# Formation energy, density and maximum zone-centre phonon frequency without LO shift computed for crystals of space group P2_1/m

Listed below are 9 crystals of space group P2_1/m with their formation energy, density and maximum zone-centre phonon frequency without LO shift, as calculated with PBEsol in VASP 6.6.1.

```
crystal   formation energy (eV/atom)  density (g/cm³)  max. phonon at Γ, no LO shift (cm⁻¹)
ZrTiSi2                      -0.9051              5.1                                   429
Si2CN4                       -0.5762              3.3                                  1197
GeSO3                        -1.1829              3.4                                   903
Sb2TeSeS                     -0.2089              5.7                                   249
KIO3                         -1.0680              3.8                                   773
HfTiSe4                      -1.1258              7.1                                   270
TiSnO3                       -2.4048              5.0                                   768
HfTiS4                       -1.4060              5.4                                   357
NbV                           0.0676              7.8                                   242
```

Crystals with a higher density tended to have a lower maximum zone-centre phonon frequency without LO shift. Not every crystal followed this tendency. HfTiSe4, with a density of 7.1 g/cm³, had a higher density than Sb2TeSeS (5.7 g/cm³), yet its maximum zone-centre phonon frequency without LO shift of 270 cm⁻¹ was higher than the 249 cm⁻¹ of Sb2TeSeS. No crystal in the table exceeded NbV in density, which came to 7.8 g/cm³, and none fell below Si2CN4, at 3.3 g/cm³.